Results for crystals of space group Pmm2: Poisson's ratio, Debye temperature and maximum zone-centre phonon frequency without LO shift

The following table gives the Poisson's ratio, Debye temperature and maximum zone-centre phonon frequency without LO shift of 16 crystals of space group Pmm2, as calculated in MACE with MACE-MPA-0. The mean atomic mass column follows from the chemical formula and does not depend on the calculations.

| crystal | Poisson's ratio | elastic Debye temperature (K) | mean atomic mass (u) | max. phonon at Γ, no LO shift (cm⁻¹) |
|---|---|---|---|---|
| LiNbSO | 0.3534 | 349.59 | 36.98 | 414 |
| Ti2Al3Ni | 0.2829 | 525.54 | 39.23 | 348 |
| Co3Ag3Sn2 | 0.3416 | 239.16 | 92.23 | 196 |
| Co5PdSi5Ge | 0.3275 | 421.98 | 51.18 | 353 |
| FeCo7 | 0.3178 | 434.27 | 58.55 | 229 |
| In3Au3Sb2 | 0.4271 | 105.35 | 147.36 | 155 |
| NbPtIrW | 0.3207 | 357.39 | 166.01 | 191 |
| TaPt2Mo | 0.3307 | 313.09 | 166.77 | 169 |
| AgIrW2 | 0.3635 | 289.57 | 166.94 | 181 |
| ZnFeCo2Ni4 | 0.3020 | 457.02 | 59.23 | 259 |
| TiNbCN | 0.3561 | 560.06 | 41.70 | 531 |
| Mn2FeCo | 0.2894 | 511.42 | 56.16 | 226 |
| TiNbPb2O6 | 0.2844 | 305.25 | 65.12 | 566 |
| Ni2AgAu | 0.3468 | 263.02 | 105.56 | 206 |
| Mn2FePd4Pt | 0.3156 | 329.28 | 98.31 | 225 |
| Ti2AgPd | 0.4129 | 232.04 | 77.51 | 213 |

In most cases, a higher maximum zone-centre phonon frequency without LO shift goes together with a lower mean atomic mass. Compare TiNbPb2O6 and Ti2Al3Ni: the maximum zone-centre phonon frequency without LO shift is higher for TiNbPb2O6 (566 cm⁻¹ as opposed to 348 cm⁻¹), yet the mean atomic mass of TiNbPb2O6 is higher, at 65.12 u against 39.23 u. A further exception appears for AgIrW2 and In3Au3Sb2. Although the maximum zone-centre phonon frequency without LO shift of AgIrW2 (181 cm⁻¹) is higher than that of In3Au3Sb2 (155 cm⁻¹), the mean atomic mass of AgIrW2, 166.94 u, is higher than the 147.36 u found for In3Au3Sb2. The 4 crystals that contain niobium have a mean maximum zone-centre phonon frequency without LO shift of 426 cm⁻¹. For the others, the mean is 230 cm⁻¹. The maximum zone-centre phonon frequency without LO shift ranges from 155 cm⁻¹ for In3Au3Sb2 to 566 cm⁻¹ for TiNbPb2O6.